Fermi velocity and density of states near the Fermi level of crystals of four elements

This table holds calculated values of Fermi velocity and density of states near the Fermi level for 7 crystals of four elements. The calculations used r2SCAN and were run in VASP 6.6.1. The crystal structures had been relaxed with PBE before these calculations. No calculation was needed for the mean atomic mass, which follows from the formula.

| crystal | structure | mean atomic mass (u) | mean Fermi velocity (×10⁵ m/s) | DOS within 0.2 eV of the Fermi level (states/eV per atom) |
|---|---|---|---|---|
| NbMoCN | R3m | 54 | 5.439 | 0.371 |
| AlBSbAs | R3m | 59 | 3.921 | 0.161 |
| HfAlWC | R3m | 100 | 4.078 | 0.447 |
| HfWCN | P4/mmm | 97 | 7.329 | 0.391 |
| NbMoCN | P3m1 | 54 | 3.501 | 0.294 |
| HfTiCN | P3m1 | 63 | 4.512 | 0.345 |
| AlCoNiPt | P4mm | 85 | 2.524 | 0.914 |

In most pairs of crystals, the one with the higher density of states near the Fermi level also has the higher mean atomic mass. An exception appears between NbMoCN (R3m) (density of states near the Fermi level 0.371 states/eV per atom, mean atomic mass 54 u) and AlBSbAs (density of states near the Fermi level 0.161 states/eV per atom, mean atomic mass 59 u). The density of states near the Fermi level is higher for NbMoCN (R3m), but its mean atomic mass is lower. No crystal in the table exceeds the density of states near the Fermi level of AlCoNiPt, and none falls below that of AlBSbAs.